### Change in volume per atom and distance to the site's neighbours across a set of point defects in crystals that contain titanium

This table covers 11 point defects in crystals that contain titanium. For each crystal it gives change in volume per atom and distance to the site's neighbours. The values come from PET-OMat-S calculations run in UPET.

| crystal | crystal structure | defect | change in volume (%) | mean distance to neighbours (Å) |
|---|---|---|---|---|
| Ti3Au | Pm-3n | 25% Ni | −2.4 | 2.794 |
| Ti3Al | P6_3/mmc | Mn-doped, cell of 24 atoms | −1.4 | 2.830 |
| Ti2NbVN4 | Pmmm | 12.5% H | −1.4 | 2.144 |
| ZrTiO4 | P2_1 | V-doped, cell of 24 atoms | −0.5 | 2.057 |
| SrTiO3 | I4/mcm | Ni-doped, cell of 40 atoms | −0.1 | 2.000 |
| TiNbMo2N4 | P2/m | 12.5% W | 0.0 | 2.169 |
| HfTiO4 | P2_12_12 | V-doped, cell of 24 atoms | 0.1 | 1.996 |
| Ti4Al3Mo | Cm | 6.25% Nb, −3% biaxial strain in the (100) plane | 0.3 | 2.936 |
| ZrHfTi2Si4 | P-1 | Ge-doped, cell of 32 atoms | 0.5 | 2.695 |
| BaSr2Ti3O9 | P-3m1 | F-doped, cell of 30 atoms | 1.3 | 2.224 |
| ScTi3N4 | R-3m | 16.7% Nb | 1.7 | 2.226 |

No clear tendency links the change in volume per atom to the distance to the site's neighbours in these data. For ScTi3N4 with 16.7% Nb, the change in volume per atom is 1.7 %. No other crystal in the table reaches this value. At the other end, Ti3Au with 25% Ni has the smallest change in volume per atom, −2.4 %.